Collected below are the birefringence and elastic constant C12 of 7 crystals that contain sodium, obtained from PBEsol calculations carried out with VASP.

| crystal | structure | birefringence, extraordinary less ordinary index | C12 (GPa) |
|---|---|---|---|
| Na2NbVO6 | Fm-3m | 0.000 | 114.1 |
| Na2Be3S4 | P-6m2 | -0.335 | 40.6 |
| NaAlTe2 | I-42d | -0.019 | 21.0 |
| Cs2NaInF6 | Fm-3m | 0.000 | 25.8 |
| NaScF4 | R-3m | 0.000 | 62.6 |
| Ba2NaBrO6 | Fm-3m | 0.000 | 54.0 |
| NaN3 | R-3m | 0.430 | 12.7 |

The birefringence gives little indication of the elastic constant C12 here. The highest elastic constant C12 in the table, 114.1 GPa, belongs to Na2NbVO6, whereas NaN3 has the lowest, 12.7 GPa. Whether every crystal listed here can actually be made is not something such calculations reveal, and some are known only on paper.